**Band gaps of crystals of space group P4mm**

For 8 crystals of space group P4mm we calculated the band gaps with PBE, using Elk. The results are collected in the table below. Structural relaxation was done separately, with PBEsol, ahead of the calculations reported here. Note for newcomers: the mean atomic mass column comes from the chemical formula, not from the calculations. Band gaps calculated with PBE are usually smaller than measured ones.

| crystal | band gap (eV) | mean atomic mass (u) |
|---|---|---|
| CaTiO3 | 2.233 | 27.19 |
| SrTiO3 | 1.903 | 36.70 |
| BaTiO3 | 1.868 | 46.64 |
| TiSnPb2O6 | 1.715 | 67.70 |
| CoBiS3 | 0.000 | 72.82 |
| TiAlIrRu | 0.000 | 92.03 |
| EuIn2Ge2 | 0.000 | 105.37 |
| TiAlPt2 | 0.000 | 116.25 |

The table shows an inverse tendency between mean atomic mass and band gap. A higher mean atomic mass mostly comes with a smaller band gap. Group the rows into the 4 crystals that contain oxygen and the rest. The first group has a mean band gap of 1.930 eV, the second a mean of 0.000 eV.